### Shear modulus and bulk modulus for a set of crystals of three elements

Each row of the table below is one of 14 crystals of three elements. The columns give the shear modulus and bulk modulus, which we calculated with PBE in VASP.

```
crystal,structure,shear modulus (GPa),bulk modulus (GPa)
Y2AlN3,Immm,89,167
ZrCoP2,P4/nmm,85,160
InAlN2,R3m,75,150
Nb3AlN4,Pm-3m,73,276
NiPdSi2,Pmn2_1,65,157
CdNi3C,Pm-3m,63,185
Mg5ZnS6,Cmmm,51,76
Mg8SiGe3,Pm-3m,44,52
Mg5ZnSe6,Cmmm,41,62
AlNi2Mo,Heusler,40,197
GaIn2P3,P3m1,35,63
AlIn3P4,P-43m,34,65
K5Sr2P3,I4/mmm,12,20
CsRbBr2,P4/mmm,7,13
```

Of all the crystals, Y2AlN3 had the highest shear modulus (89 GPa), while CsRbBr2 had the lowest (7 GPa). As a rule, a higher shear modulus went along with a higher bulk modulus in this table. The rule was a tendency, and it had exceptions. The trend breaks for InAlN2 and AlNi2Mo. Although the shear modulus of InAlN2 is higher (75 GPa, compared with 40 GPa for AlNi2Mo), the bulk modulus of InAlN2 is lower (150 GPa, compared with 197 GPa). The mean shear modulus was 79 GPa for the 3 crystals that contain nitrogen and 43 GPa for all the others.